A survey of crystals of space group R-3 by calculated transverse speed of sound, elastic constant C13, elastic constant C33 and elastic constant C11

For 15 crystals of space group R-3, the transverse speed of sound, elastic constant C13, elastic constant C33 and elastic constant C11 listed here were calculated with PBEsol, using VASP.

```
crystal    transverse speed of sound (km/s)  C13 (GPa)  C33 (GPa)  C11 (GPa)
NaPF6                                 1.857        9.2         28         19
CdPtF6                                1.563       29.0         61         44
LiPF6                                 2.588       15.2         61         39
CdPdF6                                1.808       28.4         64         45
CaZnC2O6                              3.393       69.9        114        198
MgGeS3                                3.142       45.0        120        136
MgSiS3                                4.008       44.2        140        163
CaSnO3                                3.351       78.9        173        241
CdTiO3                                2.996      108.5        214        290
TiZnO3                                3.382      116.6        262        336
TaNbAg2O6                             2.903      156.9        267        302
GaInO3                                3.287      120.0        271        323
Li2NbVO6                              4.904       91.6        292        288
Li2TaAsO6                             4.284      128.7        307        311
Al6TeO12                              5.038      157.7        339        381
```

Crystals with a higher transverse speed of sound mostly have a higher elastic constant C33 as well. Against this tendency, CaZnC2O6 has a higher transverse speed of sound than TaNbAg2O6 (3.393 km/s against 2.903 km/s) but a lower elastic constant C33 (114 GPa against 267 GPa). For CaZnC2O6 and TiZnO3, the transverse speed of sound is close (3.393 km/s and 3.382 km/s), whereas the elastic constant C33 is not (114 GPa and 262 GPa). The 4 crystals that contain fluorine have a mean transverse speed of sound of 1.954 km/s, the others one of 3.699 km/s. Between CdPtF6 and Al6TeO12 lies the full spread in transverse speed of sound, from 1.563 km/s to 5.038 km/s.